# Films that contain tin: electron affinity, ionisation energy and minimum direct gap

We calculated the electron affinity, ionisation energy and minimum direct gap of 6 films that contain tin. The method was WC, and the program was SIESTA. Structural relaxation was done separately, using r2SCAN.

| crystal | crystal structure | film | electron affinity (eV) | ionisation energy (eV) | minimum direct gap (eV) |
|---|---|---|---|---|---|
| Mg2SnS3(10-10) | P-3m1 | 9.8 Å | 3.0 | 4.13 | 1.11 |
| SnPb2Te2Se(11-20) | P-3m1 | 8.9 Å | 3.7 | 4.51 | 0.90 |
| Ge3Sn(11-20) | P3m1 | 8.3 Å, H-capped | 3.3 | 4.55 | 1.23 |
| GeSn4Te4Se(11-20) | R3m | 6.5 Å | 4.1 | 4.73 | 0.77 |
| Sn2Te5(010) | C2/m | 4.3 Å | 3.8 | 4.84 | 1.10 |
| ZnSnAsP(010) | Cc | 12.2 Å | 4.4 | 4.94 | 0.85 |

There is a tendency for electron affinity and ionisation energy to move in the same direction. Crystals with a larger electron affinity mostly show a higher ionisation energy. An example against the trend is SnPb2Te2Se(11-20). Its electron affinity of 3.7 eV exceeds the 3.3 eV of Ge3Sn(11-20). Its ionisation energy of 4.51 eV is nonetheless lower than that of Ge3Sn(11-20), which is 4.55 eV. Of all crystals listed, ZnSnAsP(010) has the highest ionisation energy (4.94 eV). Mg2SnS3(10-10) has the lowest ionisation energy (4.13 eV).